Using ABINIT 10.8.3 with WC, the mean nearest-neighbour distance, formation energy and density were calculated for 9 crystals that contain phosphorus, and the results are gathered in the table. The mean atomic mass in the table requires no calculation, since it follows from the formula.

| crystal | mean nearest-neighbour distance (Å) | formation energy (eV/atom) | mean atomic mass (u) | density (g/cm³) |
|---|---|---|---|---|
| TaNbP2 (Imm2) | 2.519 | -1.056 | 84.0 | 8.93 |
| NbP (rock salt) | 2.517 | -0.690 | 61.9 | 6.45 |
| NbP (P6_3/mmc) | 2.435 | -0.589 | 61.9 | 5.41 |
| GaAlP2 (P3m1) | 2.360 | -0.498 | 39.7 | 3.24 |
| TaP (rock salt) | 2.512 | -0.482 | 106.0 | 11.10 |
| AlInP2 (P3m1) | 2.413 | -0.372 | 50.9 | 3.70 |
| GaBP2 (P3m1) | 2.097 | -0.161 | 35.6 | 3.79 |
| AlSbP2 (P3m1) | 2.431 | -0.041 | 52.7 | 3.47 |
| NbP (zinc blende) | 2.398 | -0.041 | 61.9 | 4.85 |

There is a general trend for the formation energy to be lower where the mean nearest-neighbour distance is larger. Still, there are departures from the trend, such as AlSbP2 and GaAlP2. Here AlSbP2 has the larger mean nearest-neighbour distance, at 2.431 Å against 2.360 Å, while its formation energy is higher, at -0.041 eV/atom against -0.498 eV/atom. The mean formation energy is -0.594 eV/atom among the 4 crystals that contain niobium and -0.311 eV/atom among the rest. A close match in mean nearest-neighbour distance does not guarantee a similar formation energy. For NbP (P6_3/mmc) and AlSbP2, the mean nearest-neighbour distance is 2.435 Å and 2.431 Å, while the formation energy is -0.589 eV/atom and -0.041 eV/atom.